## Worked example: elastic constant C11 and bulk modulus of crystals that contain tellurium

The values in the table are not measured but calculated: elastic constant C11 and bulk modulus for 11 crystals that contain tellurium, obtained with PET-MAD-S 1.6 in UPET.

\begin{tabular}{lrr}
\hline
crystal & C11 (GPa) & bulk modulus (GPa) \\
\hline
MgCdTeSe (P3m1) & 58.21 & 40.2 \\
ZnSn2Te3 (P-3m1) & 59.23 & 43.3 \\
LiSbTe2 (R-3m) & 61.69 & 30.2 \\
TaNbCu6Te8 (P-42m) & 62.77 & 33.9 \\
CdPbTe2 (R-3m) & 65.40 & 43.4 \\
Zn2Cd2TeSe2S (P3m1) & 76.91 & 51.8 \\
ZnTe (wurtzite) & 81.39 & 46.9 \\
MgPb2TeSe2 (I4/mmm) & 81.50 & 47.5 \\
Zn5Te3Se2 (R3m) & 91.47 & 51.5 \\
NaSc2AgTe3Se (P4/mmm) & 108.14 & 62.1 \\
HfTeF2 (P4/mmm) & 219.60 & 81.5 \\
\hline
\end{tabular}

As a rule, the bulk modulus and the elastic constant C11 rise together here, although the rule need not hold for every pair. Not every pair follows this. Although MgCdTeSe has a higher bulk modulus than LiSbTe2 (40.2 GPa against 30.2 GPa), its elastic constant C11 is lower (58.21 GPa against 61.69 GPa). The highest bulk modulus in the table is that of HfTeF2, at 81.5 GPa. At the other end stands LiSbTe2, with 30.2 GPa. These results do not settle whether each crystal can be made, and a few of them exist only on paper.